### Table of work function, density of states near the Fermi level and surface energy for films with (110) faces

Calculations with PBEsol in VASP 6.6.1 gave the work function, density of states near the Fermi level and surface energy of 9 films with (110) faces, which are listed in the table.

| crystal | crystal structure | film | work function (eV) | DOS within 0.2 eV of the Fermi level (states/eV per atom) | surface energy (J/m²) |
|---|---|---|---|---|---|
| ScS(110) | rock salt | 5.5 Å | 2.9 | 0.637 | 1.13 |
| LaInCu2(110) | Heusler | 9.6 Å | 3.1 | 0.705 | 1.10 |
| Li2GaIr(110) | F-43m | 4.2 Å | 3.5 | 0.403 | 1.07 |
| MgNi(110) | CsCl type | 6.4 Å | 4.2 | 0.515 | 1.42 |
| Nb2WMo2(110) | C2/m | 4.2 Å | 4.3 | 1.151 | 3.06 |
| Fe5Ni4Pt(110) | P4/mmm | 7.2 Å | 4.8 | 1.079 | 2.58 |
| AgRu3(110) | P4/mmm | 5.7 Å | 4.8 | 1.425 | 2.59 |
| Fe(110) | bcc | 11.9 Å | 4.9 | 1.065 | 2.85 |
| Ni2CuIr(110) | Pmmm | 4.2 Å | 5.2 | 1.853 | 2.24 |

The highest surface energy in the table belonged to Nb2WMo2(110) (3.06 J/m²), the lowest to Li2GaIr(110) (1.07 J/m²). Where the surface energy was higher, the density of states near the Fermi level was mostly higher too.

Fe(110) and Ni2CuIr(110) did not fit this. The surface energy of Fe(110) was higher (2.85 J/m² against 2.24 J/m²), but its density of states near the Fermi level, 1.065 states/eV per atom, was lower than the 1.853 states/eV per atom of Ni2CuIr(110). Likewise, MgNi(110) had a higher surface energy than LaInCu2(110), 1.42 J/m² compared with 1.10 J/m². Its density of states near the Fermi level, at 0.515 states/eV per atom, was nevertheless lower than the 0.705 states/eV per atom recorded for LaInCu2(110).